Here you find 7 crystals that contain gold. For each of them, the formation energy, density and volume per atom were calculated with PET-OMat-S in UPET, and the table shows the results.

| crystal | structure | formation energy (eV/atom) | density (g/cm³) | volume per atom (Å³) |
|---|---|---|---|---|
| CuAu2Br2Cl | P3m1 | -0.030 | 8.308 | 21.74 |
| TiAu3 | I4/mmm | -0.316 | 15.326 | 17.30 |
| MnAu | CsCl type | -0.046 | 12.625 | 16.57 |
| Ga6AgAu | R-3m | -0.010 | 7.636 | 19.66 |
| Ce4CdCu2Au | Pmmm | -0.223 | 9.217 | 22.45 |
| CuAuSn2 | P-3m1 | -0.133 | 9.563 | 21.62 |
| Au3Pd3Sn2 | Amm2 | -0.273 | 13.306 | 17.90 |

- The highest density in the table belongs to TiAu3 and the lowest density to Ga6AgAu.
- If you compare the formation energy and the density column, you will see that a higher formation energy mostly goes with a lower density.
- Not every pair fits. Take MnAu (formation energy -0.046 eV/atom, density 12.625 g/cm³) and Ce4CdCu2Au (formation energy -0.223 eV/atom, density 9.217 g/cm³): MnAu has the higher formation energy, yet its density is higher.
- On average, the density is 9.029 g/cm³ for the 3 crystals that contain copper. For the remaining crystals it is 12.223 g/cm³.